**Band gaps across crystals of space group I4_1/a**

The rows hold 6 crystals of space group I4_1/a. Their band gaps are calculated values, obtained with r2SCAN in VASP. All crystal structures had been relaxed with PBEsol before these calculations. Unlike the other values, mean atomic mass is taken directly from the formula.

\begin{tabular}{lrr}
\hline
crystal & mean atomic mass (u) & band gap (eV) \\
\hline
SrWO4 & 56 & 4.9 \\
CaWO4 & 48 & 4.4 \\
YVO4 & 34 & 3.1 \\
NaIO4 & 36 & 2.4 \\
NbSe2 & 84 & 0.0 \\
SmAsO4 & 48 & 0.0 \\
\hline
\end{tabular}

No clear link between band gap and mean atomic mass appears here.